The following values of the bulk modulus, shear modulus and mean nearest-neighbour distance refer to 10 crystals that contain zirconium and were obtained from MACE-MPA-0 calculations performed with MACE.

| crystal | structure | bulk modulus (GPa) | shear modulus (GPa) | mean nearest-neighbour distance (Å) |
|---|---|---|---|---|
| Zr2NbCN2 | Cm | 234.0 | 90 | 2.188 |
| ZrNbO4 | R-3m | 259.6 | 83 | 2.189 |
| SrZrO3 | Pnma | 148.2 | 82 | 2.210 |
| Ba3ZrNb2O9 | P4/mmm | 154.1 | 76 | 2.255 |
| Zr2CN | P4/mmm | 256.1 | 180 | 2.320 |
| ZrIn3N4 | Pm-3m | 158.3 | 70 | 2.360 |
| Zr4ZnPbC2 | P-6m2 | 108.7 | 57 | 2.500 |
| ZrMoS2 | Pmm2 | 177.8 | 80 | 2.531 |
| ZrSn3Se2S6 | Cm | 32.2 | 20 | 2.612 |
| ZrCu2Ag | Heusler | 113.5 | 38 | 2.754 |

A tendency can be seen for the mean nearest-neighbour distance to be smaller in those crystals whose shear modulus is higher. The tendency does not hold for Zr2CN and ZrNbO4. With a shear modulus of 180 GPa, Zr2CN exceeds ZrNbO4 (83 GPa) in this respect, but its mean nearest-neighbour distance of 2.320 Å is larger than that of ZrNbO4, which is 2.189 Å. Of all entries, the mean nearest-neighbour distance is largest for ZrCu2Ag and smallest for Zr2NbCN2, the values being 2.754 Å and 2.188 Å respectively. It should be kept in mind that calculations of this type say nothing about whether all of these crystals can be made. Some exist only on paper.